### Table of minimum direct gaps for crystals that contain oxygen

This table gives the minimum direct gaps of 15 crystals that contain oxygen. The values come from PW91 calculations run in GPAW. The structures used here come from an earlier relaxation with PBEsol. The column with the mean atomic mass comes from the formula alone.

```
crystal    structure  minimum direct gap (eV)  mean atomic mass (u)
Ag2Ge2O3        R-3m                      0.7                    58
GeSnO4          Cmmm                      0.8                    43
ZrMoO5          I4mm                      0.9                    38
SnO2          rutile                      1.0                    50
VAlO4        P-42_1m                      1.1                    24
GaCuO2      P6_3/mmc                      1.7                    41
SnO2          P6_222                      2.1                    50
HfSnPb2O6     P4/mmm                      2.5                    81
ZrHfPb2O6       Pmm2                      2.5                    78
ScTaPb2O6       Pmm2                      2.6                    74
TiSnPb2O6       I4mm                      2.6                    68
NaHO          P2_1/m                      3.2                    13
Y2ScBiO6          R3                      3.2                    53
PbCO3           Pnma                      3.4                    53
LaScO3          P3m1                      3.8                    46
```

The mean atomic mass and the minimum direct gap show no clear relation in this table.